Minimum direct gaps for a set of crystals that contain hydrogen

For 10 crystals that contain hydrogen, we calculated minimum direct gaps with r2SCAN, using GPAW 26.7.0. The results are given in the following table. Structural relaxation had been done separately, with PBEsol, prior to the calculations reported here. The mean atomic mass listed in the table is not a calculated result. It follows directly from the chemical formula.

<table>
<tr><th>crystal</th><th>structure</th><th>mean atomic mass (u)</th><th>minimum direct gap (eV)</th></tr>
<tr><td>Ba3ReH7</td><td>P6_3/mmc</td><td>55.02</td><td>0.68</td></tr>
<tr><td>BaAlGeH</td><td>P3m1</td><td>59.49</td><td>1.45</td></tr>
<tr><td>CuH</td><td>wurtzite</td><td>32.28</td><td>1.69</td></tr>
<tr><td>CsTiTlH6</td><td>P3m1</td><td>43.47</td><td>1.96</td></tr>
<tr><td>SrMgFeH6</td><td>F-43m</td><td>19.31</td><td>2.12</td></tr>
<tr><td>MgAgHBr2</td><td>Pmmm</td><td>58.60</td><td>2.96</td></tr>
<tr><td>RbH</td><td>rock salt</td><td>43.24</td><td>3.30</td></tr>
<tr><td>ScHF2</td><td>P4/mmm</td><td>20.99</td><td>3.63</td></tr>
<tr><td>NaH</td><td>rock salt</td><td>12.00</td><td>5.27</td></tr>
<tr><td>NaBH4</td><td>P4_2/nmc</td><td>6.31</td><td>6.79</td></tr>
</table>

At the upper end of the minimum direct gap column stands NaBH4 with 6.79 eV. At the lower end stands Ba3ReH7 with 0.68 eV. There is a general tendency for the mean atomic mass to be lower in crystals whose minimum direct gap is larger. An exception is found in MgAgHBr2 and CuH. The minimum direct gap is 2.96 eV for MgAgHBr2 and 1.69 eV for CuH, so MgAgHBr2 has the larger minimum direct gap, while its mean atomic mass, 58.60 u, is higher than that of CuH, 32.28 u. The comparison of RbH with SrMgFeH6 also runs against the tendency. Although the minimum direct gap of RbH is larger (3.30 eV against 2.12 eV), its mean atomic mass of 43.24 u is higher than the 19.31 u found for SrMgFeH6.